**Density and shear modulus across crystals of three elements**

For 7 crystals of three elements, the density and shear modulus were calculated with MACE-MPA-0. The calculations were run in MACE 0.3.16, and the results are collected in the table below.

| crystal | structure | density (g/cm³) | shear modulus (GPa) |
|---|---|---|---|
| TiCO4 | I4_1/amd | 4.0 | 106.14 |
| ScNb3Al12 | P4mm | 4.2 | 72.10 |
| Y2ZrO5 | Pnma | 4.9 | 54.32 |
| MgCd3Te4 | P3m1 | 5.0 | 11.82 |
| VMoC2 | P4/mmm | 7.3 | 165.03 |
| Ti3W2Si3 | P6_3/mcm | 8.1 | 110.78 |
| NiPtGe | Pmmn | 12.7 | 49.96 |

No clear trend connects the density with the shear modulus here. The shear modulus ranges from 11.82 GPa for MgCd3Te4 to 165.03 GPa for VMoC2.